Table of maximum zone-centre phonon frequency without LO shift and volume per atom for crystals that contain niobium

This page collects the calculated maximum zone-centre phonon frequency without LO shift and volume per atom of 14 crystals that contain niobium, obtained with HSE06 in the unnamed code.

<table>
<tr><th>crystal</th><th>max. phonon at Γ, no LO shift (cm⁻¹)</th><th>volume per atom (Å³)</th></tr>
<tr><td>Nb4Se3S (P-6m2)</td><td>381</td><td>17.0</td></tr>
<tr><td>Nb4W5 (P-3m1)</td><td>249</td><td>16.6</td></tr>
<tr><td>TaNb2W5 (I4/mmm)</td><td>267</td><td>16.4</td></tr>
<tr><td>Nb2Mo3 (I4/mmm)</td><td>273</td><td>16.3</td></tr>
<tr><td>NbGe2 (I4/mmm)</td><td>221</td><td>16.1</td></tr>
<tr><td>NbMo3 (Immm)</td><td>276</td><td>15.9</td></tr>
<tr><td>NbRuGe (P-6m2)</td><td>273</td><td>15.1</td></tr>
<tr><td>NbSi2 (Cmcm)</td><td>446</td><td>14.8</td></tr>
<tr><td>NbRh3 (Cu3Au type)</td><td>234</td><td>14.2</td></tr>
<tr><td>Nb2NiSi2 (Immm)</td><td>494</td><td>14.0</td></tr>
<tr><td>Nb6CN2 (P-31m)</td><td>665</td><td>13.4</td></tr>
<tr><td>Ti7NbC4 (R3m)</td><td>750</td><td>13.3</td></tr>
<tr><td>NbBiO4 (P2/c)</td><td>761</td><td>13.2</td></tr>
<tr><td>NbV2C (Cmcm)</td><td>581</td><td>11.7</td></tr>
</table>

NbBiO4 tops the table in maximum zone-centre phonon frequency without LO shift with 761 cm⁻¹, while NbGe2 is at the bottom with 221 cm⁻¹. On the whole, the maximum zone-centre phonon frequency without LO shift is lower where the volume per atom is larger. Not all crystals follow this. Nb4Se3S has a larger volume per atom than NbRh3 (17.0 Å³ against 14.2 Å³) but a higher maximum zone-centre phonon frequency without LO shift (381 cm⁻¹ against 234 cm⁻¹). Similar volume per atom does not mean similar maximum zone-centre phonon frequency without LO shift: NbRh3 and Nb2NiSi2 have 14.2 Å³ and 14.0 Å³, but 234 cm⁻¹ and 494 cm⁻¹. The maximum zone-centre phonon frequency without LO shift averages 665 cm⁻¹ among the 3 crystals that contain carbon and 352 cm⁻¹ among the rest.